## Table of degree of spin polarisation near the Fermi level, density of states near the Fermi level and maximum atomic spin moment for crystals that contain manganese

For 12 crystals that contain manganese, the degree of spin polarisation near the Fermi level, density of states near the Fermi level and maximum atomic spin moment were calculated with RPBE using GPAW 26.7.0, and the results are given below. Structures used here come from an earlier relaxation with PBE.

| crystal | degree of spin polarisation (%) | DOS within 0.2 eV of the Fermi level (states/eV per atom) | max. spin moment of an atom (μB) |
|---|---|---|---|
| Mn3InC (Pm-3m) | 52 | 1.1 | 2.0 |
| MnFeNi2 (Pmmm) | 48 | 0.8 | 3.3 |
| Mn3AlC (Pm-3m) | 42 | 0.7 | 1.4 |
| Mn3ZnC (Pm-3m) | 38 | 0.6 | 2.3 |
| MnGaNi2 (Heusler) | 34 | 0.7 | 3.3 |
| Mn3SnC (Pm-3m) | 34 | 0.8 | 1.2 |
| MnNi2Sn (Heusler) | 26 | 0.6 | 3.5 |
| MnCoPd3Pt3 (P-4m2) | 23 | 1.1 | 3.8 |
| MnSb4 (C2/m) | 21 | 0.5 | 2.8 |
| LaMnSi2 (Cmcm) | 18 | 0.4 | 1.9 |
| MnNi3 (Cu3Au type) | 6 | 1.0 | 3.2 |
| MnSb (NiAs type) | 3 | 0.6 | 3.2 |

No clear connection between the maximum atomic spin moment and the degree of spin polarisation near the Fermi level appears in these data. The mean maximum atomic spin moment is 1.7 μB for the 4 crystals that contain carbon and 3.1 μB for the others.